**Calculated minimum direct gaps for crystals that contain silicon**

Calculations with PBE in GPAW 26.7.0 were carried out for 10 crystals that contain silicon. The table lists the resulting minimum direct gaps. The crystal structures had been relaxed with PBEsol beforehand. No calculation was needed for the mean atomic mass, which followed from the formula.

| crystal | structure | mean atomic mass (u) | minimum direct gap (eV) |
|---|---|---|---|
| Si5Ge6Sn | Pmm2 | 57.91 | 0.257 |
| Si3Ge3SnC | Cm | 54.11 | 0.291 |
| WSiGe2O8 | C2 | 40.43 | 1.573 |
| Si14GeSn | P-42m | 36.53 | 0.310 |
| SnSiO4 | P6_3mc | 35.13 | 2.992 |
| Zn2SiO4 | Pbam | 31.83 | 2.391 |
| SiGeO4 | I4_1md | 27.45 | 3.043 |
| TiSiO4 | P6_3mc | 23.32 | 4.139 |
| SiO2 | P4_2/mnm | 20.03 | 5.404 |
| SiO2 | P6_322 | 20.03 | 6.427 |

The largest minimum direct gap in the table belonged to SiO2 (P6_322), at 6.427 eV, and the smallest to Si5Ge6Sn, at 0.257 eV. As a rule, where the minimum direct gap was larger, the mean atomic mass was lower. WSiGe2O8 and Si14GeSn went against this trend. WSiGe2O8 had the larger minimum direct gap of the two (1.573 eV against 0.310 eV), yet its mean atomic mass was higher: 40.43 u against 36.53 u. A mean minimum direct gap of 3.710 eV was found for the 7 crystals that contain oxygen, compared with 0.286 eV for the remainder.